For 12 crystals that contain aluminium, we calculated the shear modulus, bulk modulus and formation energy with r2SCAN+D3(BJ)-ATM, using the unnamed plane-wave code, and collect the results here.

```
crystal,structure,shear modulus (GPa),bulk modulus (GPa),formation energy (eV/atom)
Al2O3,R-3c,167.55,260.0,-3.345
La2YAl3O9,P-3m1,145.77,218.3,-3.627
MgZnAl4O8,F-43m,109.07,209.9,-3.107
AlInO3,R3c,110.27,193.6,-2.557
Al2PN,R3m,67.30,124.5,-0.811
TiAl2Ag,P4/mmm,56.37,120.6,-0.268
Al3AsP2,Cmc2_1,47.99,87.5,-0.684
Al3As2P,Cmc2_1,45.93,82.6,-0.643
Al6As5P,P31m,44.86,80.2,-0.623
Al2InSbP2,P3m1,37.42,70.5,-0.414
Al2In2SbAsP2,Pmm2,35.79,68.7,-0.399
Al3Sb2As,P3m1,34.85,62.3,-0.314
```

Across the table, formation energy and bulk modulus mostly move in opposite directions, a higher formation energy usually meaning a lower bulk modulus. Compare TiAl2Ag and Al6As5P: TiAl2Ag has the higher formation energy, −0.268 eV/atom against −0.623 eV/atom, yet its bulk modulus of 120.6 GPa is higher than the 80.2 GPa found for Al6As5P. Mean formation energy: −3.159 eV/atom for the 4 crystals that contain oxygen, −0.520 eV/atom for the others.

These results say nothing about whether each crystal can be made, and some are known only on paper.